**Crystals that contain niobium and their mean nearest-neighbour distance and maximum zone-centre phonon frequency without LO shift**

The table contains 12 crystals that contain niobium. For each crystal it shows the mean nearest-neighbour distance and maximum zone-centre phonon frequency without LO shift, calculated with PBE in VASP 6.6.1.

```
crystal             mean nearest-neighbour distance (Å)  max. phonon at Γ, no LO shift (cm⁻¹)
NbAs (I4_1md)                                     2.631                                 257.5
NbAlRu2 (P4/mmm)                                  2.668                                 360.5
LiNbS3 (R3c)                                      2.362                                 437.1
Nb4CN3 (Pm-3m)                                    2.217                                 552.5
TaNbN (P4/nmm)                                    2.235                                 554.4
KNbO3 (Amm2)                                      2.077                                 604.9
HfNbO4 (P-4m2)                                    2.051                                 644.1
Cs3NbAl2C3 (P-62m)                                2.555                                 657.5
ZrTiNb2O8 (P-42m)                                 1.981                                 693.4
MgNb2Pb3O9 (P-3m1)                                2.135                                 793.6
LuNbSiGeO8 (I-4m2)                                1.777                                1000.8
LiNb2HO6 (R3)                                     1.749                                1230.6
```

The table shows a tendency for the maximum zone-centre phonon frequency without LO shift to decrease as the mean nearest-neighbour distance increases. Some crystals do not fit this tendency. Cs3NbAl2C3 and Nb4CN3 do not follow this tendency. Cs3NbAl2C3 has the larger mean nearest-neighbour distance (2.555 Å against 2.217 Å), but its maximum zone-centre phonon frequency without LO shift is higher (657.5 cm⁻¹ against 552.5 cm⁻¹). Averaged over the 6 crystals that contain oxygen, the maximum zone-centre phonon frequency without LO shift is 827.9 cm⁻¹. Averaged over the rest, it is 469.9 cm⁻¹. Among these crystals, the maximum zone-centre phonon frequency without LO shift ranges from 257.5 cm⁻¹ for NbAs to 1230.6 cm⁻¹ for LiNb2HO6.

Whether each of these crystals can be made is not something this kind of calculation can tell. Some of them exist only on paper.